The table lists the densities of 8 crystals of space group P6_3/mmc that contain arsenic, as calculated with PBEsol in VASP 6.6.1. The mean atomic mass column follows directly from the formula, not from the calculations.

```
crystal  density (g/cm³)  mean atomic mass (u)
K3As                2.18                 48.05
AlAs                3.86                 50.95
BaLiAs              4.60                 73.06
KSnAs               3.94                 77.58
MoAs                8.95                 85.44
SrRhAs              6.51                 88.48
SrAgAs              6.20                 90.14
CaAuAs              7.91                103.99
```

A tendency is seen for the density to be higher in crystals whose mean atomic mass is higher. SrAgAs does not follow this tendency. Compared with MoAs, it has the higher mean atomic mass (90.14 u against 85.44 u), but the lower density (6.20 g/cm³ against 8.95 g/cm³). Although the atoms of SrAgAs are heavier on average than those of MoAs, its density is lower. The atoms of SrAgAs take up more room: 24.14 Å³ per atom, against 15.85 Å³. Among the crystals listed, the density is highest for MoAs at 8.95 g/cm³ and lowest for K3As at 2.18 g/cm³.